Each of the 17 crystals of three elements below appears with its density, Young's modulus, elastic constant C33 and elastic constant C12, computed with PBEsol in VASP.

| crystal | structure | density (g/cm³) | Young's modulus (GPa) | C33 (GPa) | C12 (GPa) |
|---|---|---|---|---|---|
| NbPtMo2 | P4/mmm | 12.71 | 208 | 299.22 | 261 |
| Hf3C2N | I4/mmm | 13.31 | 496 | 591.71 | 163 |
| MgTiO3 | R3c | 3.93 | 219 | 266.61 | 130 |
| KCoO2 | R-3m | 4.97 | 214 | 252.91 | 85 |
| Cd2AsH | P4/mmm | 6.96 | 37 | 99.53 | 78 |
| ScInN2 | P-4m2 | 5.25 | 120 | 165.93 | 76 |
| Y2Ni3S2 | R-3m | 6.08 | 111 | 138.42 | 65 |
| Co2NF | P-4m2 | 6.27 | 71 | 332.19 | 61 |
| AgGaS2 | P3m1 | 5.47 | 69 | 194.07 | 61 |
| Pb5Se4S | I4/mmm | 8.24 | 78 | 139.98 | 58 |
| Al4As3P | P3m1 | 3.39 | 101 | 152.64 | 53 |
| Al3In2As5 | R3m | 4.56 | 85 | 124.84 | 42 |
| SrNi2Ge2 | I4/mmm | 6.70 | 104 | 104.13 | 35 |
| SiGe2Sn3 | P3m1 | 5.22 | 70 | 104.31 | 34 |
| BaTe2S | P-42_1m | 5.61 | 36 | 45.64 | 29 |
| CaAl2Se4 | I-4 | 3.84 | 40 | 26.17 | 17 |
| RbLiS | P4/nmm | 3.01 | 42 | 39.09 | 13 |

Crystals with a higher Young's modulus mostly have a higher elastic constant C33 as well. Compared with AgGaS2, SrNi2Ge2 has the higher Young's modulus (104 GPa against 69 GPa), but its elastic constant C33, 104.13 GPa, is lower than the 194.07 GPa of AgGaS2.

Likewise, the pair of ScInN2 and Co2NF does not follow the pattern, since ScInN2 has the higher Young's modulus (120 GPa against 71 GPa) while its elastic constant C33 (165.93 GPa) is lower than that of Co2NF (332.19 GPa). Taking only the 3 crystals that contain nitrogen, the mean Young's modulus comes to 229 GPa. The remaining crystals give 101 GPa. Of all entries, Hf3C2N has the highest Young's modulus (496 GPa) and BaTe2S the lowest (36 GPa). For Co2NF and SiGe2Sn3, the Young's modulus is nearly identical (71 GPa, 70 GPa), while the elastic constant C33 is 332.19 GPa and 104.31 GPa respectively.